In the table, 10 crystals of space group P-4m2 are listed together with their Poisson's ratio and elastic constant C44, obtained from MACE-MPA-0 calculations performed in MACE.

| crystal | Poisson's ratio | C44 (GPa) |
|---|---|---|
| Li2VSe2 | 0.2996 | 11.4 |
| La4MnFe3Si4 | 0.2639 | 15.3 |
| ZrHfSn2O8 | 0.4028 | 16.0 |
| Al2BiAs | 0.3237 | 27.4 |
| Zn2SeO | 0.3438 | 34.9 |
| Mg2ZnCdO4 | 0.3479 | 51.1 |
| ZnSiP2 | 0.3037 | 54.6 |
| Cr3Fe3Ni2N2 | 0.2855 | 85.7 |
| B2AsP | 0.2713 | 124.8 |
| Fe2Co2Ni7Cu | 0.2869 | 131.5 |

For the crystals listed here, the elastic constant C44 and the Poisson's ratio appear to be unrelated. The mean Poisson's ratio is 0.3648 among the 3 crystals that contain oxygen and 0.2907 among those that do not.